**Calculated work function and density of states near the Fermi level of films that contain carbon**

Here we compare 17 films that contain carbon by their work function and density of states near the Fermi level. The values are not measured but calculated, with r2SCAN in the unnamed plane-wave code. The geometries were not relaxed with the method used here but beforehand with PBE.

<table>
<tr><th>crystal</th><th>crystal structure</th><th>film</th><th>work function (eV)</th><th>DOS within 0.2 eV of the Fermi level (states/eV per atom)</th></tr>
<tr><td>Ge2PbC(11-20)</td><td>P-6m2</td><td>9.8 Å</td><td>4.1</td><td>0.24</td></tr>
<tr><td>Ta4NbC5(100)</td><td>C2/m</td><td>13.7 Å</td><td>4.2</td><td>0.25</td></tr>
<tr><td>ZrHfCN(11-20)</td><td>R3m</td><td>8.2 Å</td><td>3.0</td><td>0.25</td></tr>
<tr><td>Si2Ge5C3(11-20)</td><td>R3m</td><td>5.2 Å</td><td>4.8</td><td>0.27</td></tr>
<tr><td>Ge2SnPb3C2(11-20)</td><td>P3m1</td><td>10.3 Å</td><td>4.4</td><td>0.27</td></tr>
<tr><td>Hf3NbC4(11-20)</td><td>R-3m</td><td>8.1 Å</td><td>3.6</td><td>0.28</td></tr>
<tr><td>Si3GeSnC3(11-20)</td><td>P3m1</td><td>8.5 Å</td><td>4.7</td><td>0.29</td></tr>
<tr><td>Zr3HfNb2C3N3(10-10)</td><td>P31m</td><td>14.3 Å</td><td>3.6</td><td>0.35</td></tr>
<tr><td>HfTi3CN3(11-20)</td><td>R3m</td><td>4.6 Å</td><td>3.3</td><td>0.39</td></tr>
<tr><td>Ta3CN2(010)</td><td>Amm2</td><td>9.2 Å</td><td>4.6</td><td>0.42</td></tr>
<tr><td>HfNb2VC4(11-20)</td><td>R3m</td><td>6.3 Å</td><td>3.8</td><td>0.42</td></tr>
<tr><td>Hf4C3N(11-20)</td><td>R-3m</td><td>4.9 Å</td><td>3.5</td><td>0.42</td></tr>
<tr><td>WMoC(100)</td><td>I-4m2</td><td>8.6 Å</td><td>4.3</td><td>0.55</td></tr>
<tr><td>Ti3NbAl2C2(11-20)</td><td>P3m1</td><td>6.1 Å</td><td>3.3</td><td>0.56</td></tr>
<tr><td>Nb2WCN2(11-20)</td><td>P3m1</td><td>5.9 Å</td><td>4.3</td><td>0.57</td></tr>
<tr><td>Ti4Al2CN(11-20)</td><td>P-3m1</td><td>4.5 Å</td><td>3.8</td><td>0.74</td></tr>
<tr><td>Zr3Ta2C5(100)</td><td>R-3m</td><td>5.6 Å</td><td>4.8</td><td>0.80</td></tr>
</table>

Knowing the work function of a crystal in this table tells us little about its density of states near the Fermi level. The highest density of states near the Fermi level in the table belongs to Zr3Ta2C5(100), at 0.80 states/eV per atom, and the lowest to Ge2PbC(11-20), at 0.24 states/eV per atom.